This memo covers 15 crystals of space group Cm. Their band gap, mean nearest-neighbour distance, density and formation energy come from revPBE calculations run in SIESTA 5.4.2 and are given in the table that follows. With revPBE, volumes are usually slightly above measured values, so densities are slightly below them. The calculations cover structures regardless of whether they can be made. Some of these crystals exist only on paper.

```
crystal       band gap (eV)  mean nearest-neighbour distance (Å)  density (g/cm³)  formation energy (eV/atom)
LaLuTaAsO8            2.005                               1.9740              7.4                       -2.61
Lu2TaAsO8             2.216                               1.9628              8.1                       -2.57
ScAlGaInO6            2.572                               1.8993              4.7                       -2.33
MgZnSi2O6             3.103                               1.7876              4.0                       -2.14
Sc4AlGaN6             1.078                               2.0122              3.9                       -1.48
MgZnCd4O6             0.000                               2.2572              6.9                       -1.25
Mg2Zn2TeSe3           1.463                               2.5956              4.0                       -0.86
AlGa5N6               2.035                               1.9594              5.4                       -0.65
Cd4TeSeS2             0.574                               2.6332              5.0                       -0.59
Zn3Cd2Te3Se2          0.796                               2.6102              5.3                       -0.49
Ga4TeSe2S             0.629                               2.5996              4.6                       -0.46
InPN2O                1.951                               1.7507              4.5                       -0.40
Cd2Hg3Te3Se2          0.000                               2.7597              6.6                       -0.40
Ge2Sn2Te3Se           0.453                               2.9003              5.6                       -0.23
AlGa5Sb6              0.000                               2.7203              4.9                       -0.19
```

The table shows an inverse tendency between band gap and formation energy. A larger band gap mostly comes with a lower formation energy. A counterexample: InPN2O (band gap 1.951 eV, formation energy -0.40 eV/atom) and MgZnCd4O6 (band gap 0.000 eV, formation energy -1.25 eV/atom). The band gap of InPN2O is larger, yet its formation energy is higher. The highest formation energy in the table belongs to AlGa5Sb6, and the lowest formation energy belongs to LaLuTaAsO8. Averaged over the 6 crystals that contain oxygen, the formation energy is -1.88 eV/atom, compared with -0.59 eV/atom for the remaining crystals. LaLuTaAsO8 and AlGa5N6 are close in band gap, at 2.005 eV and 2.035 eV, while their formation energy differs noticeably: -2.61 eV/atom for LaLuTaAsO8, -0.65 eV/atom for AlGa5N6.